Crystals of three elements: net spin moments per atom

Calculations with PBE in VASP provided the net spin moments per atom of 12 crystals of three elements, which are summarized in the table below. The geometries were taken from an earlier relaxation with PBEsol. The mean atomic mass listed in the table is not a calculated result. It follows directly from the chemical formula.

\begin{tabular}{lrrr}
\hline
crystal & structure & mean atomic mass (u) & net moment per atom (μB) \\
\hline
MnHg2Pb2 & Fmmm & 174.10 & 0.534 \\
Fe2SbAs & Amm2 & 77.09 & 0.520 \\
Cr5Te5S3 & Cm & 76.47 & 1.083 \\
Nb4Co7Ge6 & Im-3m & 71.76 & 0.275 \\
MnCoNi6 & R-3m & 58.25 & 1.018 \\
MnFe4Ni5 & P2/m & 57.18 & 1.495 \\
Ti4NiCu5 & P4/mmm & 56.79 & 0.286 \\
Al2CoAg & P4/mmm & 55.19 & 0.132 \\
Sr2VO4 & I4/mmm & 41.45 & 0.118 \\
FeNi3B4 & Pm & 34.40 & 0.085 \\
FeCoB2 & Pmn2\_1 & 34.10 & 0.265 \\
Mn3NiF8 & P-42m & 31.29 & 0.250 \\
\hline
\end{tabular}

The mean atomic mass and the net spin moment per atom tend to rise together: a higher mean atomic mass usually comes with a larger net spin moment per atom. An exception is found in Fe2SbAs and MnFe4Ni5. The mean atomic mass is 77.09 u for Fe2SbAs and 57.18 u for MnFe4Ni5, so Fe2SbAs has the higher mean atomic mass, while its net spin moment per atom, 0.520 μB, is smaller than that of MnFe4Ni5, 1.495 μB. A further exception appears for MnHg2Pb2 and Cr5Te5S3. Here MnHg2Pb2 has a higher mean atomic mass, 174.10 u compared with 76.47 u, but a net spin moment per atom that is smaller, 0.534 μB compared with 1.083 μB. Of all entries, FeNi3B4 shows the smallest net spin moment per atom, 0.085 μB, and MnFe4Ni5 the largest, 1.495 μB. MnFe4Ni5 and Ti4NiCu5 have nearly the same mean atomic mass (57.18 u and 56.79 u), but their net spin moment per atom differs clearly: 1.495 μB against 0.286 μB. Among the entries, 4 contain manganese. Their mean net spin moment per atom is 0.824 μB, compared with 0.345 μB for the rest.